## Crystals with the fcc structure: density and lattice parameter a

We calculated the density and lattice parameter a of 14 crystals with the fcc structure. The method was SevenNet-0, and the program was SevenNet 0.13.0.

| crystal | density (g/cm³) | a (Å) |
|---|---|---|
| Bi | 10.98 | 5.019 |
| Nb | 8.16 | 4.228 |
| K | 0.87 | 6.693 |
| Sb | 7.34 | 4.795 |
| Ru | 12.04 | 3.821 |
| Cr | 7.25 | 3.624 |
| In | 6.89 | 4.801 |
| Ta | 15.99 | 4.220 |
| Au | 18.03 | 4.171 |
| Ca | 1.58 | 5.525 |
| Cd | 8.24 | 4.492 |
| W | 18.46 | 4.044 |
| La | 6.22 | 5.294 |
| Sn | 7.05 | 4.818 |

The density of W is the highest in this set, at 18.46 g/cm³. At the other end, K has a density of 0.87 g/cm³. Lattice parameter a and density tend to move in opposite directions. Where the lattice parameter a is larger, the density is usually lower. An example against the trend is Bi. Its lattice parameter a of 5.019 Å exceeds the 3.624 Å of Cr. Its density of 10.98 g/cm³ is nonetheless higher than that of Cr, which is 7.25 g/cm³. Nb and Ta have nearly the same lattice parameter a, at 4.228 Å and 4.220 Å. Their densities differ clearly, at 8.16 g/cm³ and 15.99 g/cm³.